# Elastic constant C13, shear modulus and Debye temperature of crystals that contain germanium

The table lists 17 crystals that contain germanium. For each, it gives the elastic constant C13, shear modulus and Debye temperature. All values were calculated with PET-MAD-S 1.6 in UPET 0.3.1.

```
crystal       structure  C13 (GPa)  shear modulus (GPa)  elastic Debye temperature (K)
Ac4LiHgGe2         R-3m         34                 7.60                            102
GeSn2Pb3           P3m1         25                15.52                            149
Cs2GeSnBr6       P4/mmm         10                11.47                            164
La2Au2GeSn         P3m1         48                30.71                            204
CuAuGe2           P-3m1         67                31.37                            233
Mo4Ge3Sn            R3m         90                33.77                            258
BeAg2GeS4           I-4         53                22.15                            276
Si2GeSn2            R3m         33                29.87                            284
Cu3AgGe4P4S4        R3m         49                32.28                            332
NbRuGe            P-6m2         92                62.22                            343
Si3Ge2PbC2         P3m1         44                45.63                            370
TiWGe2             P4mm         92                88.76                            393
SiGe              I-4m2         53                47.51                            415
W2SiGe            P-6m2        153               142.35                            445
Si7Ge3              R3m         40                50.76                            471
WMoSiGe            P3m1        150               139.14                            487
HfGeN2           P4/mmm        114               111.12                            489
```

There is a trend here. Where the shear modulus is higher, the elastic constant C13 is mostly higher as well. Si7Ge3 and CuAuGe2 break this trend. Si7Ge3 has the higher shear modulus of the two, 50.76 GPa against 31.37 GPa. Yet its elastic constant C13 is lower: 40 GPa against 67 GPa. The same kind of exception appears with Si3Ge2PbC2 and BeAg2GeS4. Si3Ge2PbC2 has the higher shear modulus of the two. It has 45.63 GPa, and BeAg2GeS4 has 22.15 GPa. The elastic constant C13 of Si3Ge2PbC2 is nonetheless lower. Si3Ge2PbC2 has 44 GPa, and BeAg2GeS4 has 53 GPa. Group the crystals by whether they contain tungsten. The 3 that do average 132 GPa in elastic constant C13. The others average 54 GPa. The top value of the elastic constant C13 belongs to W2SiGe: 153 GPa. The bottom value belongs to Cs2GeSnBr6: 10 GPa.